The table lists the outward shift of the neighbours and maximum gap near the Fermi level of 12 point defects in crystals that contain aluminium, calculated with r2SCAN+D4 in the unnamed plane-wave code.

```
crystal     crystal structure                                                      defect  mean outward shift of neighbours (Å)  max. gap near the Fermi level (eV)
Cs3AlF6                 Fm-3m                                Al vacancy, cell of 39 atoms                                 0.391                                6.21
AlN               zinc blende                                Al vacancy, cell of 53 atoms                                 0.198                                2.15
Al2In2BiP3                 Pm  Bi-on-In antisite (next to 1 Bi and 3 P), cell of 32 atoms                                 0.191                                0.48
Al2SbP                    R3m   P-on-Al antisite (next to 3 P and 1 Sb), cell of 28 atoms                                 0.069                                0.69
Al2GaAs2P                P3m1                          P-on-Ga antisite, cell of 24 atoms                                 0.057                                0.34
AlGaO3                    R3c                         Ga-on-Al antisite, cell of 40 atoms                                 0.049                                4.83
AlGa3In2N6               P3m1                  In vacancy (site 1 of 2), cell of 35 atoms                                 0.027                                0.24
AlGa3O6                    R3                   O vacancy (site 2 of 2), cell of 39 atoms                                −0.070                                3.20
AlGaIn2O6               P-6m2                         Ga-on-In antisite, cell of 30 atoms                                −0.133                                2.46
Al3GaP4                 P-43m                                 P vacancy, cell of 31 atoms                                −0.182                                1.34
Al2S3                    R-3c                                 S vacancy, cell of 39 atoms                                −0.188                                2.36
Al4PN3                  P-43m                           N-on-P antisite, cell of 64 atoms                                −0.271                                0.39
```

The largest outward shift of the neighbours in the table belongs to the Al vacancy in Cs3AlF6, the smallest outward shift of the neighbours to the N-on-P antisite in Al4PN3. The table shows no clear relation between outward shift of the neighbours and maximum gap near the Fermi level.